# Crystals of two elements compared by density of states near the Fermi level, minimum optical phonon frequency and maximum zone-centre phonon frequency without LO shift

Calculations with r2SCAN in the unnamed plane-wave code give the density of states near the Fermi level, minimum optical phonon frequency and maximum zone-centre phonon frequency without LO shift shown here. The set holds 13 crystals of two elements.

| crystal | DOS within 0.2 eV of the Fermi level (states/eV per atom) | min. optical phonon at Γ (cm⁻¹) | max. phonon at Γ, no LO shift (cm⁻¹) |
|---|---|---|---|
| ReO3 (P6_322) | 0.21 | 202.61 | 916 |
| PtRu3 (Cu3Au type) | 0.97 | 127.96 | 187 |
| Ge4Sn (I-4m2) | 0.02 | 49.85 | 277 |
| AgRu (R-3m) | 1.30 | 100.92 | 217 |
| MoP (P6_3/mmc) | 0.42 | 119.35 | 449 |
| WAs2 (I4/mmm) | 0.69 | 111.01 | 197 |
| Cd2Pt (antifluorite) | 0.29 | 121.13 | 135 |
| Nb3W2 (Fmmm) | 0.82 | 71.48 | 213 |
| Ag5Sn (C2) | 0.28 | 63.86 | 157 |
| Zr3Ag (Cu3Au type) | 1.33 | 101.95 | 189 |
| YSn3 (Cu3Au type) | 0.52 | 62.64 | 147 |
| Al3In (Cu3Au type) | 0.39 | 92.73 | 260 |
| Th3Si2 (P4/mbm) | 0.79 | 65.68 | 325 |

Zr3Ag has the highest density of states near the Fermi level in the table, at 1.33 states/eV per atom. Ge4Sn has the lowest density of states near the Fermi level, at 0.02 states/eV per atom. Compare maximum zone-centre phonon frequency without LO shift with density of states near the Fermi level. No clear pattern emerges in this table.